This page collects calculated mean nearest-neighbour distance and density for 10 crystals that contain nickel. The calculations were carried out in UPET at the PET-OMat-S level. No calculation is needed for the mean atomic mass, which is given by the formula.

```
crystal             mean atomic mass (u)  mean nearest-neighbour distance (Å)  density (g/cm³)
CoNiCuSn (F-43m)                   74.97                               2.5909            9.298
MnFeNi5Pt (Amm2)                   74.92                               2.5014           10.483
Co4Ni2Cu5Pt (Pmm2)                 72.16                               2.4934           10.216
Mn3Ga4Ni9 (P4/mmm)                 60.75                               2.5169            8.486
CoNi4 (C2/m)                       58.74                               2.4690            9.056
Ta2NiO6 (P4_2/mnm)                 57.40                               2.0032            8.173
La4NiO8 (Cmmm)                     57.10                               2.1335            6.795
NbNiSi2 (Pmm2)                     51.94                               2.4164            6.120
KNi2S2 (I4/mmm)                    44.12                               2.4623            4.041
Al2NiO4 (spinel)                   25.24                               1.9381            4.305
```

Crystals with a higher density tend to have a higher mean atomic mass as well. This does not hold for every pair. MnFeNi5Pt has a higher density than CoNiCuSn (10.483 g/cm³ against 9.298 g/cm³), but a lower mean atomic mass (74.92 u against 74.97 u). Although the atoms of CoNiCuSn are heavier on average, CoNiCuSn has the lower density. The explanation lies in the volume per atom, which is 13.4 Å³ for CoNiCuSn and 11.9 Å³ for MnFeNi5Pt. Density being mass per volume, the extra room more than makes up for the higher mass. The density of MnFeNi5Pt, 10.483 g/cm³, is the highest value in the table. At the other end, 4.041 g/cm³ is obtained for KNi2S2. The 3 crystals that contain cobalt have a mean density of 9.523 g/cm³, the others one of 6.915 g/cm³.